UPET calculations at the PET-OMAD-S level gave the volumes per atom of 13 crystals of four elements shown in the table. The column of mean atomic mass is derived from the formula of each crystal rather than calculated.

```
crystal     structure  volume per atom (Å³)  mean atomic mass (u)
MgScGaO4          R3m                  11.2                  29.0
VMo2Si2N5         R3m                   8.7                  36.9
Sc2GaInN4          C2                  11.1                  41.3
Zr2HfNbO8       P-4m2                  10.8                  48.5
TiAlBi2O6      P4/mmm                  11.4                  58.9
HfMo5CN5         P3m1                  10.1                  61.7
Zr3HfC2N2          Cm                  12.1                  63.0
Zr2Hf3TiN6       C2/m                  11.2                  70.8
Ba2TaBiO6         R-3                  15.6                  76.1
GaCuTeSe           Cc                  24.1                  85.0
BaCaPd4As4     I4/mmm                  19.7                  90.3
Ta3W3B2P2        Amm2                  13.1                 117.8
HgSnTeS           R3m                  32.9                 119.7
```

For most crystals in the table, a higher mean atomic mass corresponds to a larger volume per atom. One exception is HfMo5CN5. Its mean atomic mass is higher than that of MgScGaO4 (61.7 u against 29.0 u), but its volume per atom, 10.1 Å³, is smaller than that of MgScGaO4, 11.2 Å³. Ta3W3B2P2 and GaCuTeSe form another exception. Although Ta3W3B2P2 has a higher mean atomic mass than GaCuTeSe (117.8 u and 85.0 u), the volume per atom of Ta3W3B2P2 (13.1 Å³) is smaller than that of GaCuTeSe (24.1 Å³).